Each row of the table is one of 7 sheets that contain vanadium. The columns give the net spin moment per atom and density of states near the Fermi level. All entries were obtained with PW91 in FLEUR. Structures were not relaxed in this step. They had been relaxed beforehand with PBEsol.

```
crystal    net moment per atom (μB)  DOS within 0.2 eV of the Fermi level (states/eV per atom)
HfVSe4                        0.190                                                        0.4
HfVS4                         0.168                                                        0.4
HfVTe4                        0.244                                                        0.5
TiVTe2Se2                     0.218                                                        0.5
V3Se4S2                       0.139                                                        0.6
VSe2                          0.132                                                        0.6
VClO                          0.667                                                        0.8
```

No clear tendency links the density of states near the Fermi level to the net spin moment per atom here. Split the table into the 4 crystals that contain selenium and the others. The mean net spin moment per atom is 0.170 μB in the first group. It is 0.360 μB in the second.